Computed band gaps for crystals of space group P-43m

For 11 crystals of space group P-43m, the table gives the band gaps as LAK calculations in VASP 6.6.1 yield them. The structures we use had previously been relaxed with a different method, PBEsol. The calculations play no part in the mean atomic mass, which the formula already gives.

| crystal | mean atomic mass (u) | band gap (eV) |
|---|---|---|
| Mg4AgAu3Sb4 | 106.92 | 0.000 |
| Mg4Ag3AuSb4 | 92.07 | 0.000 |
| VZn4N4 | 40.94 | 0.000 |
| Al4AsN3 | 28.11 | 0.000 |
| Sn7C | 105.37 | 0.000 |
| Si7Sn | 39.41 | 0.749 |
| Si7Ge | 33.65 | 0.997 |
| Si5Sn3 | 62.07 | 1.021 |
| Zn3CdTe4 | 102.37 | 1.869 |
| ZnCd3S4 | 66.36 | 2.206 |
| Zn4SeS3 | 54.58 | 2.966 |

Of the crystals in the table, 4 contain zinc. Their mean band gap is 1.760 eV, against 0.395 eV for the remainder. We find no clear connection between the band gap and the mean atomic mass among these crystals.